Calculations with r2SCAN, run in the unnamed code, gave the volume per atom, formation energy, density of states near the Fermi level and density of 13 crystals of space group Pmm2, which are listed in the table.

```
crystal     volume per atom (Å³)  formation energy (eV/atom)  DOS within 0.2 eV of the Fermi level (states/eV per atom)  density (g/cm³)
TiAl3                      15.95                       -0.27                                                       0.61            3.352
Ni3Pd3Sn2                  14.42                       -0.24                                                       0.54           10.546
Ta2SiC                     14.43                       -0.20                                                       0.52           11.564
WMo                        15.78                        0.00                                                       0.49           14.725
Mo2SiC                     12.83                       -0.01                                                       0.47            7.504
PtIrW2                     15.03                       -0.28                                                       0.45           20.849
Ta2NbRuN4                  10.70                       -0.80                                                       0.41           11.876
ZrNb3N4                    10.97                       -1.44                                                       0.36            8.059
NiCuAg4Sn2                 16.96                        0.10                                                       0.33            9.680
NiCuAg4Sb2                 17.46                        0.14                                                       0.31            9.480
In2CuAg4Au                 17.67                       -0.05                                                       0.30           10.825
InAg6Sn                    19.19                        0.08                                                       0.29            9.525
CdAg5Pb2                   20.85                        0.05                                                       0.26           10.614
```

A higher formation energy tended to go with a larger volume per atom in this set. Mo2SiC did not follow this tendency. Its formation energy was higher than that of TiAl3 (-0.01 eV/atom against -0.27 eV/atom), yet its volume per atom was smaller, at 12.83 Å³ against 15.95 Å³. Splitting the table gave a mean formation energy of 0.06 eV/atom for the 5 crystals that contain silver and of -0.41 eV/atom for the rest. NiCuAg4Sb2 gave the highest formation energy of all the crystals listed (0.14 eV/atom), and ZrNb3N4 gave the lowest formation energy (-1.44 eV/atom).